The table lists 6 crystals of space group Pm-3m that contain oxygen. For each, it gives the Debye temperature, shear modulus, elastic constant C11 and lattice parameter a. The values were calculated with PBE in the unnamed plane-wave code.

```
crystal  elastic Debye temperature (K)  shear modulus (GPa)  C11 (GPa)  a (Å)
SrCd3O4                         368.14                   51     178.61   4.88
SrEu3O4                         368.03                   62     187.36   5.10
Eu3CoO4                         354.64                   56     209.69   4.91
BaEu3O4                         330.30                   52     166.95   5.21
Eu3CdO4                         321.18                   49     169.68   5.04
Ba3SrO4                         315.54                   39     123.32   5.49
```

The lattice parameter a was largest for Ba3SrO4 (5.49 Å) and smallest for SrCd3O4 (4.88 Å). A larger lattice parameter a generally went with a lower Debye temperature. This was a tendency, not a strict rule. SrEu3O4 went against this. Its lattice parameter a was larger than that of Eu3CoO4 (5.10 Å against 4.91 Å). Yet its Debye temperature was higher: 368.03 K against 354.64 K.